# Computed maximum shift of a host atom and gap between filled and empty levels for point defects in crystals that contain sulfur

We calculated the maximum shift of a host atom and gap between filled and empty levels of 7 point defects in crystals that contain sulfur with PBE, running the calculations in Quantum ESPRESSO 7.5. The table gathers the results.

```
crystal     crystal structure                                                      defect  max. shift of a host atom (Å)  gap between filled and empty levels (eV)
Cd4HgS5                   R3m                   S vacancy (site 4 of 5), cell of 29 atoms                          1.444                                       1.4
Zn3Cd2SeS4                R3m  Zn-on-Cd antisite (next to 3 S and 1 Se), cell of 30 atoms                          0.233                                       0.7
Zr3PtS8                  R-3m                         Pt-on-Zr antisite, cell of 24 atoms                          0.175                                       0.6
PbS                 rock salt                            O interstitial, cell of 33 atoms                          0.538                                       0.4
MgCdS2                   R-3m                                Mg vacancy, cell of 27 atoms                          0.172                                       0.0
AlGaCu2S4                 I-4                                Al vacancy, cell of 31 atoms                          0.161                                       0.0
Cd2SeS                     Cm                           Cu interstitial, cell of 25 atoms                          0.186                                       0.0
```

As a rough rule, crystals with a larger gap between filled and empty levels also tend to have a larger maximum shift of a host atom. Not every pair follows this rule. The Zn-on-Cd antisite in Zn3Cd2SeS4 has a larger gap between filled and empty levels than the O interstitial in PbS (0.7 eV against 0.4 eV), yet its maximum shift of a host atom is smaller: 0.233 Å against 0.538 Å.